Table: density, mean nearest-neighbour distance and band gap for crystals that contain oxygen

Here we have 12 crystals that contain oxygen. For each one the table gives the density, mean nearest-neighbour distance and band gap. These are calculated values, from revPBE+D3(BJ) runs in CP2K.

```
crystal   structure  density (g/cm³)  mean nearest-neighbour distance (Å)  band gap (eV)
Pb2CO2        I-4m2            9.124                                2.182          0.000
InPbO2       P4/mmm            8.902                                2.546          0.000
BiIO         P4/nmm            8.133                                2.696          1.685
SrPbO2         Pma2            7.576                                2.391          1.098
GeSn3O8        C222            5.783                                1.992          0.958
In2Ge2O7       C2/m            5.515                                1.832          1.833
Ca4BiSbO       I4mm            4.748                                2.673          0.841
Zn3N2O8      P2_1/c            4.449                                1.537          2.963
Al2O3          C2/m            3.638                                1.785          4.822
Ca4SbPO        I4mm            3.381                                2.566          1.167
GeO2           Ima2            3.076                                1.755          3.594
SiGeO4       P6_3mc            2.386                                1.631          4.050
```

The band gap and the density tend to move in opposite directions in this table. A crystal with a larger band gap will most often have a lower density. A few may break the pattern. Here is a case that breaks the rule. BiIO has a band gap of 1.685 eV, Ca4BiSbO one of 0.841 eV. So the band gap is larger for BiIO. Its density is 8.133 g/cm³, though, and that is higher than 4.748 g/cm³ for Ca4BiSbO. In this table, 3 crystals contain lead. Their mean density is 8.534 g/cm³. The remaining crystals average 4.568 g/cm³. For Pb2CO2 the density is 9.124 g/cm³. No crystal in the table goes above that. For SiGeO4 it is 2.386 g/cm³, and none goes below.